Point defects in crystals that contain tin: defect formation energy and density of states near the Fermi level

For each of 14 point defects in crystals that contain tin, the table shows the defect formation energy and density of states near the Fermi level. These figures were computed with PBE, using GPAW 26.7.0.

| crystal | crystal structure | defect | defect formation energy (eV) | DOS within 0.4 eV of the Fermi level (states/eV per atom) |
|---|---|---|---|---|
| MoSnO4 | Cmmm | Mo vacancy, cell of 23 atoms | 2.265 | 0.176 |
| Ge2Sn | P3m1 | Ge vacancy (site 7 of 8), cell of 35 atoms | 2.249 | 0.236 |
| Si3GeSnC3 | Pmm2 | C vacancy (3-fold site), cell of 31 atoms | 1.711 | 0.174 |
| AgSnSe2 | R-3m | Se-on-Sn antisite, cell of 28 atoms | 1.669 | 0.292 |
| Hf10CuSn7 | P-31m | Sn-on-Hf antisite (14-fold site), cell of 36 atoms | 1.299 | 0.525 |
| SiSn | R3m | Sn vacancy (next to 1 Si and 3 Sn), cell of 31 atoms | 1.250 | 0.256 |
| Ge3Sn | P3m1 | Sn interstitial, cell of 33 atoms | 0.715 | 0.211 |
| GeSn2C | P-4m2 | Sn-on-Ge antisite, cell of 32 atoms | 0.671 | 0.243 |
| KAu4Sn2 | I4/mcm | K interstitial, cell of 29 atoms | 0.636 | 0.328 |
| SiGe4SnPb2 | Amm2 | Pb-on-Si antisite, cell of 32 atoms | -0.053 | 0.151 |
| KInSn | half-Heusler | Sn vacancy, cell of 23 atoms | -0.147 | 0.276 |
| SiGe2Sn | P3m1 | Ge-on-Sn antisite (next to 4 Ge), cell of 32 atoms | -0.174 | 0.106 |
| Si5Ge2SnC4 | P3m1 | Si-on-Ge antisite (3-fold site), cell of 36 atoms | -0.336 | 0.161 |
| ZrSnSe4 | Imma | Zr-on-Sn antisite, cell of 24 atoms | -3.262 | 0.256 |

At one end of the defect formation energy column stands the Mo vacancy in MoSnO4 with 2.265 eV. At the other end stands the Zr-on-Sn antisite in ZrSnSe4 with -3.262 eV. The defect formation energy and the density of states near the Fermi level show no clear relation in this table.

Defect energies are for neutral defects, with atoms exchanged with the pure elements.